We look at 10 point defects in crystals that contain antimony in this table. The defect formation energy and maximum gap near the Fermi level were calculated with PBE+D3(BJ), using Quantum ESPRESSO.

| crystal | crystal structure | defect | defect formation energy (eV) | max. gap near the Fermi level (eV) |
|---|---|---|---|---|
| Sb2TeSeS | R3m | Te-on-S antisite, cell of 35 atoms | 0.354 | 0.368 |
| Sb2Se3 | Pnma | Se-on-Sb antisite (5-fold site), cell of 40 atoms | 0.995 | 0.273 |
| Bi2Sb2Te3S3 | R3m | Te-on-Sb antisite (site 1 of 2), cell of 30 atoms | 1.076 | 0.374 |
| SbSI | Pnma | S interstitial, cell of 25 atoms | 1.255 | 1.077 |
| BiSbTe2Se | R3m | Te vacancy (site 2 of 4), cell of 29 atoms | 1.704 | 0.361 |
| Bi2SbTe3 | P3m1 | Sb vacancy (6-fold site), cell of 35 atoms | 1.754 | 0.206 |
| Bi2Sb2Te3Se3 | Pm | Se vacancy (next to 2 Bi and 4 Sb), cell of 29 atoms | 1.929 | 0.356 |
| Sb2TeSe2 | R3m | Sb interstitial, +2% biaxial strain in the (0001) plane, cell of 36 atoms | 1.975 | 0.224 |
| SbSeI | Pnma | I vacancy, cell of 23 atoms | 2.273 | 0.830 |
| SbPO4 | P2_1/m | O vacancy (site 3 of 3), cell of 23 atoms | 3.935 | 3.173 |

Sort the crystals by the defect formation energy, and the maximum gap near the Fermi level shows no clear pattern. The O vacancy in SbPO4 has the largest maximum gap near the Fermi level in the table, at 3.173 eV. The Sb vacancy in Bi2SbTe3 has the smallest maximum gap near the Fermi level, at 0.206 eV. Among the crystals that contain tellurium, 6 in all, the mean maximum gap near the Fermi level is 0.315 eV. Among the others it is 1.338 eV.

The defect energies are for neutral defects, with atoms exchanged with the pure elements.